For 12 crystals that contain iron, the formation energy and mean nearest-neighbour distance were calculated with PBE in VASP. The values are collected in the following table.

| crystal | formation energy (eV/atom) | mean nearest-neighbour distance (Å) |
|---|---|---|
| ZrHfFe2Si2 (P-62m) | -0.71 | 2.510 |
| Sc2Al3Fe (R-3m) | -0.45 | 2.732 |
| LaYFe2O6 (R32) | -2.37 | 2.038 |
| CdFe2Hg (Heusler) | 0.55 | 2.790 |
| FeCoPd2 (Cm) | -0.01 | 2.513 |
| BaFe2P2O8 (P-1) | -2.14 | 1.736 |
| FeAg3 (Cu3Au type) | 0.37 | 2.874 |
| K2FeCoSe4 (C2) | -0.67 | 2.603 |
| YFeSi (P4/nmm) | -0.65 | 2.511 |
| MnFeNi3Pd3 (Amm2) | -0.11 | 2.587 |
| VFeNi3Pt3 (P-4m2) | -0.28 | 2.615 |
| HfFe6Si6 (P6/mmm) | -0.49 | 2.411 |

The mean nearest-neighbour distance and the formation energy tend to rise together: where the mean nearest-neighbour distance is larger, the formation energy is mostly higher too. The trend does not hold for Sc2Al3Fe and FeCoPd2. Although the mean nearest-neighbour distance of Sc2Al3Fe is larger, at 2.732 Å compared with 2.513 Å, its formation energy is lower: -0.45 eV/atom against -0.01 eV/atom. The formation energy ranges from -2.37 eV/atom for LaYFe2O6 to 0.55 eV/atom for CdFe2Hg.